Table of Fermi velocity and density of states near the Fermi level for crystals that contain ruthenium

What follows is a table of Fermi velocity and density of states near the Fermi level for 18 crystals that contain ruthenium, computed with FLEUR MaX-R8.1 at the WC level. Structural relaxation was done in a separate, earlier step with PBEsol, and the values here were computed on the resulting structures. No calculation is needed for the mean atomic mass, which is obtained from the composition given by the formula.

| crystal | structure | mean Fermi velocity (×10⁵ m/s) | mean atomic mass (u) | DOS within 0.2 eV of the Fermi level (states/eV per atom) |
|---|---|---|---|---|
| IrRu | P-3m1 | 5.392 | 147 | 0.849 |
| RuW | R-3m | 5.659 | 142 | 0.930 |
| TiIrRu2 | P4/mmm | 3.446 | 111 | 1.109 |
| RhRu | P-3m1 | 4.648 | 102 | 0.997 |
| ZrRu | CsCl type | 6.347 | 96 | 0.299 |
| PdRuGe | half-Heusler | 4.709 | 93 | 0.776 |
| Nb2CuRu | P4/mmm | 3.317 | 88 | 0.795 |
| NiRhRu | I4mm | 3.470 | 88 | 1.347 |
| LiIn2Ru | Heusler | 6.454 | 84 | 0.493 |
| MgZrInRu | P4mm | 4.154 | 83 | 0.518 |
| Ga2Ru | P4/mmm | 8.584 | 80 | 0.358 |
| TiGaRu2 | P4/mmm | 3.965 | 80 | 0.602 |
| NiRu | CsCl type | 4.200 | 80 | 1.159 |
| Cu3Ru | P-6m2 | 4.450 | 73 | 0.772 |
| CoNiRu | I4mm | 2.973 | 73 | 1.428 |
| AlNi2Ru | Heusler | 1.419 | 61 | 1.452 |
| NbRuN2 | Pmm2 | 3.485 | 55 | 0.498 |
| Al2NiRu | P4/mmm | 6.076 | 53 | 0.240 |

Across the table, crystals with a higher Fermi velocity tend to have a lower density of states near the Fermi level, although the trend is not strict. Set against NbRuN2, RuW breaks the pattern: with 5.659 ×10⁵ m/s its Fermi velocity is higher than the 3.485 ×10⁵ m/s of NbRuN2, but with 0.930 states/eV per atom its density of states near the Fermi level is higher than the 0.498 states/eV per atom of NbRuN2.

A close match in Fermi velocity does not imply a close match in density of states near the Fermi level, as the comparison of MgZrInRu and NiRu shows: their Fermi velocities are 4.154 ×10⁵ m/s and 4.200 ×10⁵ m/s, their densities of states near the Fermi level 0.518 states/eV per atom and 1.159 states/eV per atom. Of all entries, Ga2Ru has the highest Fermi velocity, at 8.584 ×10⁵ m/s, while AlNi2Ru has the lowest Fermi velocity, at 1.419 ×10⁵ m/s.